Calculated defect formation energy and maximum gap near the Fermi level for point defects in crystals that contain indium

The following 9 point defects in crystals that contain indium were calculated with PBE in ABINIT, and the table reports their defect formation energy and maximum gap near the Fermi level.

| crystal | crystal structure | defect | defect formation energy (eV) | max. gap near the Fermi level (eV) |
|---|---|---|---|---|
| AlInO3 | R3c | Al vacancy, cell of 39 atoms | 11.7 | 2.241 |
| Ga3InO6 | Cm | O vacancy (site 5 of 6), cell of 29 atoms | 4.1 | 1.464 |
| Al2Ga3InN6 | Cm | N vacancy (next to 1 Al and 3 Ga), cell of 23 atoms | 3.8 | 1.678 |
| Al5Ga2InN8 | P-42m | In-on-Al antisite (site 2 of 2), cell of 32 atoms | 3.7 | 2.220 |
| InAlN2 | P3m1 | N vacancy (site 5 of 6), cell of 35 atoms | 1.5 | 0.653 |
| Ga4InN5 | R3m | In-on-Ga antisite (site 3 of 4), cell of 30 atoms | 1.3 | 0.578 |
| AlGaInN3 | Cm | In-on-Ga antisite (site 1 of 2), cell of 36 atoms | 1.2 | 1.225 |
| ZnIn6GeN8 | P3m1 | N vacancy (site 3 of 4), cell of 31 atoms | 0.7 | 0.467 |
| AlGaIn2S6 | R3 | Ga-on-In antisite (site 1 of 2), cell of 30 atoms | 0.1 | 0.588 |

Taken as a whole, the entries with a higher defect formation energy also show a larger maximum gap near the Fermi level in most cases. The trend does not hold for the O vacancy in Ga3InO6 and the In-on-Al antisite in Al5Ga2InN8. Although the defect formation energy of the O vacancy in Ga3InO6 is higher (4.1 eV compared with 3.7 eV), its maximum gap near the Fermi level of 1.464 eV is smaller than the 2.220 eV of the In-on-Al antisite in Al5Ga2InN8. A mean defect formation energy of 2.0 eV is found for the 6 crystals that contain nitrogen, against 5.3 eV for all other entries.

The defects are neutral, and their energies refer to atoms exchanged with the pure elements.